Lattice parameter c, band gap and mean nearest-neighbour distance for a set of crystals of space group R3

Listed below are 7 crystals of space group R3 with their lattice parameter c, band gap and mean nearest-neighbour distance. The values were calculated in SIESTA at the PBEsol+D3(BJ) level.

```
crystal	c (Å)	band gap (eV)	mean nearest-neighbour distance (Å)
AlGa2InS6	16.6334	1.12	2.40
KLiBi2O6	14.3833	0.30	2.16
LiAgBi2O6	14.3014	0.00	2.13
GaIn3O6	14.1294	1.23	2.05
Ga3InO6	13.6149	2.01	1.96
LuAl3O6	13.0754	4.98	1.90
Al3InO6	13.2008	3.56	1.89
```

In most cases, a larger mean nearest-neighbour distance went with a larger lattice parameter c. One counterexample was LuAl3O6, whose mean nearest-neighbour distance of 1.90 Å was larger than that of Al3InO6, at 1.89 Å. Its lattice parameter c, 13.0754 Å, was nevertheless smaller than the 13.2008 Å found for Al3InO6. Splitting the table into the 3 crystals that contain gallium and the rest gave mean lattice parameters c of 14.7926 Å and 13.7402 Å.